Numerical experiment: Drude plasma energy, product of resistivity and mean free path, Fermi velocity and volume per atom of crystals of three elements

For each of 10 crystals of three elements, the Drude plasma energy, product of resistivity and mean free path, Fermi velocity and volume per atom were calculated with SG4 in VASP and entered in the table below.

| crystal | structure | Drude plasma energy (eV) | resistivity × mean free path (×10⁻¹⁶ Ω m²) | mean Fermi velocity (×10⁵ m/s) | volume per atom (Å³) |
|---|---|---|---|---|---|
| ScTiN2 | R-3m | 5.81 | 9.707 | 5.993 | 10.10 |
| ScHfN2 | R-3m | 6.81 | 10.250 | 8.822 | 11.22 |
| V2GeC | R3m | 4.34 | 10.777 | 3.180 | 11.49 |
| TaCo2Cu | P4/mmm | 2.80 | 34.739 | 4.167 | 11.97 |
| NbCo2Rh | P4/mmm | 4.80 | 9.186 | 3.127 | 12.48 |
| TaCuIr2 | P4/mmm | 3.54 | 26.060 | 5.557 | 14.20 |
| NbRhIr2 | P4/mmm | 5.59 | 11.140 | 6.089 | 14.47 |
| TaAl2Cu | P4/mmm | 5.06 | 15.320 | 6.564 | 14.60 |
| TaRuGe | P-6m2 | 5.73 | 9.742 | 5.874 | 15.07 |
| NbRuGe | P-6m2 | 5.54 | 10.076 | 5.699 | 15.08 |

On the whole, the Fermi velocity is higher where the Drude plasma energy is higher. The tendency fails for TaRuGe relative to TaAl2Cu: the Drude plasma energy is higher for TaRuGe (5.73 eV, as against 5.06 eV), whereas the Fermi velocity is lower (5.874 ×10⁵ m/s, as against 6.564 ×10⁵ m/s). No crystal in the table exceeds ScHfN2 in Fermi velocity (8.822 ×10⁵ m/s), and none falls below NbCo2Rh (3.127 ×10⁵ m/s).